The table lists 14 crystals that contain tin. For each, it gives the minimum direct gap, density and mean nearest-neighbour distance. All values were calculated with LDA in SIESTA.

| crystal | structure | minimum direct gap (eV) | density (g/cm³) | mean nearest-neighbour distance (Å) |
|---|---|---|---|---|
| Mg2SnF6 | P-62m | 3.987 | 3.96 | 2.037 |
| HfSnO3 | R-3 | 2.930 | 7.17 | 2.082 |
| TiSnO4 | I-4m2 | 2.709 | 5.07 | 1.972 |
| TiSnF6 | Fm-3m | 2.676 | 3.13 | 1.920 |
| Sn2IF3 | Cmcm | 2.337 | 5.61 | 2.401 |
| SiSnC2 | R3m | 2.188 | 5.47 | 1.947 |
| Ba3Ta2SnO9 | P-3m1 | 1.466 | 7.73 | 2.160 |
| ScAuSn | half-Heusler | 1.434 | 9.28 | 2.757 |
| ZrSnSe2S2 | P3m1 | 1.145 | 5.16 | 2.608 |
| SnO2 | Pbcn | 1.016 | 7.03 | 2.039 |
| HfSn3Se6S2 | P3m1 | 0.809 | 6.21 | 2.660 |
| TaSn2SbO6 | Pmm2 | 0.800 | 7.02 | 2.044 |
| Ge4SnTe4Se | Cm | 0.341 | 6.35 | 2.802 |
| GeSnTe2 | R-3m | 0.195 | 6.54 | 3.016 |

Compare the mean nearest-neighbour distance with the minimum direct gap. Crystals with a larger mean nearest-neighbour distance mostly have a smaller minimum direct gap. This is a tendency, not a rule. HfSnO3 and SiSnC2 break this trend. HfSnO3 has the larger mean nearest-neighbour distance of the two, 2.082 Å against 1.947 Å. Yet its minimum direct gap is larger: 2.930 eV against 2.188 eV.